Below you'll find ionisation energy, electron affinity, minimum direct gap and mean nearest-neighbour distance of 7 single layers, as calculated with optB88-vdW in VASP.

```
crystal,ionisation energy (eV),electron affinity (eV),minimum direct gap (eV),mean nearest-neighbour distance (Å)
SnBiSbTe4,5.3,4.58,0.90,3.1092
HfSeS,6.0,5.22,1.59,2.5952
ZrS2,6.7,5.49,1.67,2.5742
HfS2,6.6,5.33,2.05,2.5511
WS2,6.0,4.15,1.82,2.4257
WO2,6.8,5.42,1.66,2.0545
MoO2,7.1,6.13,1.00,2.0401
```

MoO2 has the largest electron affinity here (6.13 eV), and WS2 the smallest (4.15 eV). Mostly, the crystals with a larger electron affinity also show a higher ionisation energy. Not every crystal follows the trend. For SnBiSbTe4 the electron affinity is 4.58 eV, larger than the 4.15 eV of WS2, and still its ionisation energy (5.3 eV) is lower than that of WS2 (6.0 eV).